## Calculated formation energy, volume per atom and density of crystals of space group P-6m2

For 9 crystals of space group P-6m2, we calculated the formation energy, volume per atom and density with PBEsol, using Quantum ESPRESSO, and gathered the results in the table.

```
crystal,formation energy (eV/atom),volume per atom (Å³),density (g/cm³)
La2Sc2Si3,-0.325,28.05,3.82
Ge3Pb,0.194,26.97,6.54
NiCu3,0.015,11.01,9.40
NbCo6W,-0.154,11.28,11.60
Y2GaInSe6,-1.055,26.88,5.17
Zr2SO,-2.057,14.55,6.57
Cd2AsBr,-0.231,24.59,6.41
Ti6AlSiC4,-0.888,12.07,4.47
TiCo6Si2Ge4,-0.450,12.09,7.90
```

Crystals with a larger volume per atom tend to have a lower density, though not in every case. Not every crystal fits. Ge3Pb has a volume per atom of 26.97 Å³ and Ti6AlSiC4 one of 12.07 Å³, so the volume per atom of Ge3Pb is larger. Yet the density of Ge3Pb is higher: 6.54 g/cm³ against 4.47 g/cm³. Why is Ge3Pb denser than Ti6AlSiC4 when its atoms take up more space? The heavier average mass of its atoms, 106.3 u against 32.5 u, explains it. Density is simply mean atomic mass divided by volume per atom, and here the mass wins. Ti6AlSiC4 and TiCo6Si2Ge4 have nearly the same volume per atom, 12.07 Å³ and 12.09 Å³, but clearly different densities: 4.47 g/cm³ against 7.90 g/cm³. La2Sc2Si3 has the largest volume per atom in the table, at 28.05 Å³, and NiCu3 the smallest, at 11.01 Å³.